PBEsol calculations in the unnamed code supply the distance to the site's neighbours, change in volume per atom, gap between filled and empty levels and maximum atomic spin moment for the 13 phosphorus-doped crystals of this table.

\begin{tabular}{lrrrrrr}
\hline
crystal & crystal structure & defect & mean distance to neighbours (Å) & change in volume (\%) & gap between filled and empty levels (eV) & max. spin moment of an atom (μB) \\
\hline
YGaO3 & Pnma & P-doped, cell of 40 atoms & 2.44 & 3.99 & 0.74 & 0.38 \\
Zn2CuAs2O8 & P-1 & P-doped, cell of 26 atoms & 1.56 & -2.02 & 0.72 & 0.61 \\
ZnSiO3 & Imm2 & P-doped, cell of 50 atoms & 2.22 & 3.74 & 0.43 & 0.26 \\
TiZnO3 & R3c & P-doped, cell of 40 atoms & 2.34 & 4.12 & 0.43 & 0.34 \\
SrAl4O7 & C2/c & P-doped, cell of 24 atoms & 2.40 & 3.01 & 0.42 & 0.37 \\
Mg2V2O7 & C2/m & P-doped, cell of 33 atoms & 2.20 & 4.50 & 0.42 & 0.36 \\
Al2O3 & C2/m & P-doped, cell of 60 atoms & 2.33 & 2.17 & 0.36 & 0.35 \\
Ca2SnO4 & Pbam & P-doped, cell of 28 atoms & 2.59 & 5.34 & 0.16 & 0.48 \\
MoO3 & P2\_1/c & P-doped, cell of 32 atoms & 1.55 & -1.05 & 0.13 & 0.38 \\
CsRbIn2Te4 & C2 & P-doped, cell of 32 atoms & 2.54 & -1.80 & 0.13 & 0.35 \\
MgAl2O4 & spinel & P-doped, cell of 56 atoms & 2.33 & 2.55 & 0.00 & 0.40 \\
SrCa4O5 & C2/m & P-doped, cell of 30 atoms & 2.67 & 4.97 & 0.00 & 0.50 \\
Mg2GeO4 & spinel & P-doped, cell of 56 atoms & 2.13 & 3.22 & 0.00 & 0.37 \\
\hline
\end{tabular}

At 0.61 μB, the maximum atomic spin moment of P-doped Zn2CuAs2O8 is the largest in the table. That of P-doped ZnSiO3, at 0.26 μB, is the smallest. No clear link between the gap between filled and empty levels and the maximum atomic spin moment appears in these data.